Calculated bulk modulus and lattice parameter c of crystals of space group R3m that contain phosphorus

The table below gives bulk modulus and lattice parameter c for 8 crystals of space group R3m that contain phosphorus, calculated with LDA using SIESTA 5.4.2.

```
crystal  bulk modulus (GPa)    c (Å)
GaInP2                75.49  19.5977
Al2AsP                79.77  19.2451
Al2PN                117.10  17.3531
InBPN                139.43  16.8021
Zn2PBr                46.38  19.7730
Mg2PBr                33.43  20.2536
In2AsP                63.98  20.6449
B2PN                 226.72  14.3803
```

- As a rule, the bulk modulus is lower where the lattice parameter c is larger. This is a tendency, not a strict law.
- Compare In2AsP with Zn2PBr. Although In2AsP has the larger lattice parameter c (20.6449 Å, against 19.7730 Å), its bulk modulus of 63.98 GPa is higher than the 46.38 GPa of Zn2PBr.
- The highest bulk modulus here is that of B2PN, 226.72 GPa, and the lowest is that of Mg2PBr, 33.43 GPa.